Status of the elastic constant C12 and mean nearest-neighbour distance calculations for crystals of three elements

I have now computed elastic constant C12 and mean nearest-neighbour distance for 7 crystals of three elements with MACE-MPA-0, running MACE 0.3.16, and the results are collected in the following table.

| crystal | C12 (GPa) | mean nearest-neighbour distance (Å) |
|---|---|---|
| HfW5N6 (P-31m) | 364.79 | 2.185 |
| CaSiO3 (cubic perovskite) | 152.33 | 1.950 |
| V6PdSi (Pm-3) | 119.55 | 2.401 |
| ZnCuO2 (P4/mmm) | 118.57 | 2.128 |
| AlCu2Ag (Heusler) | 114.92 | 2.637 |
| Zn4Al7Ga (R3m) | 44.12 | 2.582 |
| Ga3Sb2As (I-4m2) | 18.68 | 2.602 |

AlCu2Ag comes out with the largest mean nearest-neighbour distance in the table, 2.637 Å, while the smallest mean nearest-neighbour distance, 1.950 Å, belongs to CaSiO3. Broadly, a crystal with a larger mean nearest-neighbour distance has a lower elastic constant C12 in these results. The trend does not hold for HfW5N6 and CaSiO3. Although the mean nearest-neighbour distance of HfW5N6 is larger (2.185 Å compared with 1.950 Å), its elastic constant C12 of 364.79 GPa is higher than the 152.33 GPa of CaSiO3.